### Bulk modulus and volume per atom of crystals that contain boron

Calculated quantities: bulk modulus and volume per atom. Set: 21 crystals that contain boron. Method: PBEsol. Program: VASP.

| crystal | structure | bulk modulus (GPa) | volume per atom (Å³) |
|---|---|---|---|
| Mg3PbB | Pm-3m | 54 | 19.86 |
| ScBS3 | R-3c | 78 | 18.73 |
| Sc3TlB | Pm-3m | 82 | 19.91 |
| Sc6InSnB2 | Fm-3m | 86 | 19.71 |
| Al2BAs2P | I-4m2 | 92 | 18.87 |
| LaMgBN | P4/nmm | 100 | 15.40 |
| GaB3Sb2P2 | Cmm2 | 107 | 16.61 |
| InB2AsP2 | I-4m2 | 113 | 16.13 |
| GaB3SbP3 | R3m | 120 | 15.02 |
| AlB2AsP2 | I-4m2 | 124 | 14.98 |
| AlBAsN | Pmc2_1 | 150 | 12.38 |
| EuB6 | Pm-3m | 160 | 10.04 |
| LaB6 | Pm-3m | 181 | 10.07 |
| ZrAl2B6 | R-3m | 202 | 9.21 |
| Sc2AlBN4 | P4/mmm | 206 | 9.56 |
| Sc2TiB6 | R-3m | 220 | 9.33 |
| BPC2 | P222_1 | 263 | 8.21 |
| TiB2 | P6/mmm | 266 | 8.38 |
| HfB2 | P6/mmm | 266 | 9.73 |
| ZrNb2B6 | R-3m | 284 | 9.40 |
| VMo2B6 | R-3m | 311 | 8.35 |

The largest value of bulk modulus is found for VMo2B6, the smallest for Mg3PbB. The two values are 311 GPa and 54 GPa. On the whole, volume per atom decreases as bulk modulus increases. Entries with a higher bulk modulus mostly show a smaller volume per atom. Compare HfB2 (bulk modulus 266 GPa, volume per atom 9.73 Å³) with ZrAl2B6 (bulk modulus 202 GPa, volume per atom 9.21 Å³). Here the crystal with the higher bulk modulus has the larger volume per atom. Another exception occurs for ZrNb2B6 relative to BPC2. Bulk modulus: 284 GPa for ZrNb2B6, 263 GPa for BPC2, so the bulk modulus of ZrNb2B6 is higher. Volume per atom: 9.40 Å³ for ZrNb2B6, 8.21 Å³ for BPC2, so the volume per atom of ZrNb2B6 is larger.